**Calculated values of lattice parameter a, elastic constant C33 and Poisson's ratio for crystals of space group P312**

In the following table you will find 8 crystals of space group P312 together with their lattice parameter a, elastic constant C33 and Poisson's ratio. All of these numbers were calculated with r2SCAN in VASP 6.6.1.

| crystal | a (Å) | C33 (GPa) | Poisson's ratio |
|---|---|---|---|
| NbPbAsO6 | 5.1847 | 117 | 0.3271 |
| TaPbAsO6 | 5.1542 | 121 | 0.3166 |
| GaWBiO6 | 5.1718 | 176 | 0.3113 |
| GaBiSO6 | 4.8863 | 233 | 0.3067 |
| GaBiSeO6 | 5.0194 | 211 | 0.3046 |
| GaBiTeO6 | 5.1679 | 188 | 0.3041 |
| TaAl10W | 4.9067 | 284 | 0.1976 |
| Al10WMo | 4.8653 | 308 | 0.1870 |

Of all the crystals here, NbPbAsO6 has the highest Poisson's ratio (0.3271), while Al10WMo has the lowest (0.1870). On the whole, the elastic constant C33 is lower where the Poisson's ratio is higher, though not in every case.

GaBiSO6 and GaBiTeO6 go against this: with 0.3067 against 0.3041, GaBiSO6 has the higher Poisson's ratio, while its elastic constant C33 (233 GPa) is higher than that of GaBiTeO6 (188 GPa). The mean Poisson's ratio is 0.2320 for the 3 crystals that contain tungsten and 0.3118 for all other crystals here. The series GaBiSO6 0.3067, GaBiSeO6 0.3046, GaBiTeO6 0.3041 differs in a single element, taken from successive rows of one group, and the Poisson's ratio shrinks from each member to the next.